## Density, longitudinal speed of sound and elastic constant C13 of crystals of space group P6_3mc

This table holds calculated density, longitudinal speed of sound and elastic constant C13 for 13 crystals of space group P6_3mc. The method was PET-OMat-S, run in UPET.

```
crystal,density (g/cm³),longitudinal speed of sound (km/s),C13 (GPa)
SiSn,4.356,4.75,21.4
Ga2InSb3,5.319,3.63,18.1
AlGaInN3,5.503,6.98,81.1
TaAlMoC,9.332,5.78,142.2
HfCrAlC,8.057,5.91,84.1
TaNiGe,11.834,4.95,113.7
GeSn2C,5.861,4.15,43.3
FeBC,5.601,7.37,-0.9
AlGaInP3,3.719,5.76,34.3
CdS,4.587,4.11,36.5
ScGaAu,9.239,4.00,63.1
Ga4SbP3,4.466,5.15,24.5
Na6MnO4,2.734,5.29,32.9
```

The highest density belongs to TaNiGe, with 11.834 g/cm³. The lowest density belongs to Na6MnO4, with 2.734 g/cm³. On the whole, a crystal with a higher elastic constant C13 also has a higher density. This is a tendency, not a law. Compare AlGaInP3 and FeBC. AlGaInP3 has the higher elastic constant C13, 34.3 GPa against −0.9 GPa. But its density, 3.719 g/cm³, is lower than the 5.601 g/cm³ of FeBC. Na6MnO4 and Ga2InSb3 also break the pattern. Na6MnO4 has the higher elastic constant C13, at 32.9 GPa against 18.1 GPa. Yet its density is lower: 2.734 g/cm³ against 5.319 g/cm³.